### Computed values for point defects in crystals that contain aluminium: distance to the site's neighbours and maximum atomic spin moment

Using Quantum ESPRESSO 7.5 with PBEsol, the distance to the site's neighbours and maximum atomic spin moment were calculated for 11 point defects in crystals that contain aluminium, and the results are gathered in the table.

| crystal | crystal structure | defect | mean distance to neighbours (Å) | max. spin moment of an atom (μB) |
|---|---|---|---|---|
| Al2Co3Ir3 | P-6m2 | 11.1% Ni | 2.615 | 1.328 |
| Al2CdSe4 | spinel | 3.12% As | 2.535 | 0.145 |
| Y6ScAlN8 | C2/m | 12.5% C | 2.386 | 0.462 |
| Y2ScAlN4 | R3m | C-doped, cell of 32 atoms | 2.310 | 0.358 |
| ScAl7N8 | Cm | 14.3% Hg | 2.226 | 0.199 |
| Al2GaN3 | P3m1 | Hg-doped, cell of 24 atoms | 2.186 | 0.216 |
| LaAlO3 | I4/mcm | Pb-doped, cell of 40 atoms | 2.182 | 0.161 |
| Al3GaO6 | R3 | Ge-doped, cell of 40 atoms | 2.080 | 0.204 |
| AlTlF4 | P4/mmm | 6.25% O | 1.878 | 0.558 |
| Ca4Al6O13 | I-43m | 7.69% N | 1.867 | 0.570 |
| Mn2AlB2 | Cmmm | 10% C | 1.680 | 0.471 |

The distance to the site's neighbours spans from 1.680 Å for Mn2AlB2 with 10% C up to 2.615 Å for Al2Co3Ir3 with 11.1% Ni. No obvious connection between the maximum atomic spin moment and the distance to the site's neighbours emerges from these values. The maximum atomic spin moment of Y6ScAlN8 with 12.5% C, 0.462 μB, is close to that of Mn2AlB2 with 10% C, 0.471 μB. Their distance to the site's neighbours values, however, are clearly apart (2.386 Å for Y6ScAlN8 with 12.5% C and 1.680 Å for Mn2AlB2 with 10% C).